The table lists the density and volume per atom of 15 crystals of two elements, calculated with r2SCAN in the unnamed code. Unlike the other columns, the mean atomic mass is not calculated but taken from the formula.

```
crystal               density (g/cm³)  mean atomic mass (u)  volume per atom (Å³)
Mo2Br (cubic Laves)               8.2                 90.60                 18.32
Li2Se (antifluorite)              2.9                 30.95                 17.87
HgS (zinc blende)                 7.4                116.33                 26.05
NbH2 (P6_3/mmc)                   6.7                 31.64                  7.89
AuCl (I4_1/amd)                   7.5                116.21                 25.86
Li3Sb (Fm-3m)                     3.4                 35.65                 17.52
CaO (R3m)                         2.6                 28.04                 17.71
AgCl (P6_3/mmc)                   4.7                 71.66                 25.31
NbAs (I4_1md)                     7.9                 83.91                 17.59
AlFe (P4/mmm)                     5.4                 41.41                 12.62
HgS3 (P4/mmm)                     6.7                 74.19                 18.42
Y3Ge (Cu3Au type)                 5.5                 84.84                 25.72
WS2 (R3m)                         7.2                 82.65                 19.14
Ti3O (P6_3/mcm)                   4.8                 39.90                 13.82
Ti5Si (R32)                       4.6                 44.57                 16.17
```

Crystals with a larger volume per atom mostly also have a higher mean atomic mass. CaO has a larger volume per atom than AlFe (17.71 Å³ against 12.62 Å³), but its mean atomic mass is lower (28.04 u against 41.41 u). Li2Se and Ti5Si form another exception. Although Li2Se has a larger volume per atom than Ti5Si (17.87 Å³ and 16.17 Å³), the mean atomic mass of Li2Se (30.95 u) is lower than that of Ti5Si (44.57 u). For Li2Se and NbAs, the volume per atom is nearly the same (17.87 Å³, 17.59 Å³), whereas the mean atomic mass is 30.95 u for Li2Se and 83.91 u for NbAs. HgS has the largest volume per atom (26.05 Å³) and NbH2 the smallest (7.89 Å³).